For 8 crystals that contain indium we calculated the minimum direct gaps with AM05 in Elk, and the results are gathered in the table below. The geometries were taken from an earlier relaxation with PBEsol. The mean atomic mass is included for reference and is fixed by the formula, not by any calculation.

<table>
<tr><th>crystal</th><th>structure</th><th>minimum direct gap (eV)</th><th>mean atomic mass (u)</th></tr>
<tr><td>ZnIn2Te4</td><td>I-4</td><td>0.92</td><td>115</td></tr>
<tr><td>In2AsP</td><td>P-4m2</td><td>0.16</td><td>84</td></tr>
<tr><td>AlInAs2</td><td>P-4m2</td><td>0.70</td><td>73</td></tr>
<tr><td>Al2InAs3</td><td>I-4m2</td><td>1.05</td><td>66</td></tr>
<tr><td>AlInAsP</td><td>P3m1</td><td>1.24</td><td>62</td></tr>
<tr><td>TaInO4</td><td>P-4m2</td><td>3.09</td><td>60</td></tr>
<tr><td>Sc5InN6</td><td>C2/m</td><td>1.17</td><td>35</td></tr>
<tr><td>ScAl2InN4</td><td>P3m1</td><td>1.63</td><td>34</td></tr>
</table>

The largest minimum direct gap in the table belongs to TaInO4 (3.09 eV), and the smallest to In2AsP (0.16 eV). Crystals with a higher mean atomic mass mostly have a smaller minimum direct gap, although the trend is not strict.

The tendency does not hold for ZnIn2Te4 and In2AsP. Although the mean atomic mass of ZnIn2Te4 is higher (115 u against 84 u), its minimum direct gap is larger than that of In2AsP (0.92 eV against 0.16 eV). Splitting the table helps here: the 4 crystals that contain arsenic reach a mean minimum direct gap of 0.79 eV, and the remaining ones 1.70 eV.